**The mean nearest-neighbour distance and formation energy of crystals that contain tantalum from calculation**

Using VASP 6.6.1 and TPSS, we determined the mean nearest-neighbour distance and formation energy of 12 crystals that contain tantalum. The table summarizes these results.

| crystal | structure | mean nearest-neighbour distance (Å) | formation energy (eV/atom) |
|---|---|---|---|
| TaCoNiIr | Pmmm | 2.62 | -0.4252 |
| NaLiTa2Se6 | Cmmm | 2.64 | -0.6991 |
| TaN | rock salt | 2.21 | -0.8912 |
| NaLiTa2S6 | Cmmm | 2.51 | -0.8942 |
| TaN | P-62m | 2.09 | -1.1919 |
| TaN | WC type | 2.23 | -1.1989 |
| Ba2TaAsO6 | Fm-3m | 2.21 | -2.5333 |
| NaLiTa2O6 | Cmmm | 2.08 | -2.6292 |
| Ba2TaGaO6 | P4/mmm | 2.15 | -2.7816 |
| Ba2LaTaO6 | P4/mmm | 2.28 | -2.8862 |
| YScTaNbO8 | P2 | 1.98 | -3.1446 |
| YScTa2O8 | P2 | 1.98 | -3.2434 |

Across the table, the formation energy and the mean nearest-neighbour distance mostly increased together. One deviation concerned TaN (P-62m) and Ba2LaTaO6. Although TaN (P-62m) had the higher formation energy, with -1.1919 eV/atom against -2.8862 eV/atom, its mean nearest-neighbour distance (2.09 Å) was smaller than that of Ba2LaTaO6 (2.28 Å). Along the series NaLiTa2O6 2.08 Å, NaLiTa2S6 2.51 Å, NaLiTa2Se6 2.64 Å, in which one element was replaced by the next one down its group, the mean nearest-neighbour distance rose at every step.